Computed minimum optical phonon frequency, basal-plane Drude plasma energy and lattice parameter a, crystals of space group P4/mmm that contain germanium

This data set lists the minimum optical phonon frequency, basal-plane Drude plasma energy and lattice parameter a of 9 crystals of space group P4/mmm that contain germanium. All values were calculated with PBEsol in GPAW.

| crystal | min. optical phonon at Γ (cm⁻¹) | basal-plane Drude plasma energy (eV) | a (Å) |
|---|---|---|---|
| Pd2SiGe | 61.8 | 6.795 | 2.99 |
| Pt2SiGe | −29.0 | 6.760 | 2.98 |
| Ru2SiGe | 118.8 | 6.094 | 2.95 |
| NiRuGe2 | 105.5 | 5.656 | 3.01 |
| TiTaGe2 | 99.6 | 5.473 | 3.36 |
| NbMoGe4 | 126.9 | 4.107 | 3.33 |
| TiVGe2 | 72.7 | 2.990 | 3.57 |
| ZrHfSiGe | 85.0 | 2.600 | 3.79 |
| HfTiGe2 | 76.0 | 2.474 | 3.73 |

There is a broad tendency for a higher basal-plane Drude plasma energy to go with a smaller lattice parameter a. Pd2SiGe and Ru2SiGe go against this tendency. The basal-plane Drude plasma energy of Pd2SiGe is higher (6.795 eV compared with 6.094 eV), but its lattice parameter a, at 2.99 Å, is larger than the 2.95 Å of Ru2SiGe. In the phonon frequency table, a negative entry stands for an imaginary frequency. Such a frequency means that the structure is unstable in the form given.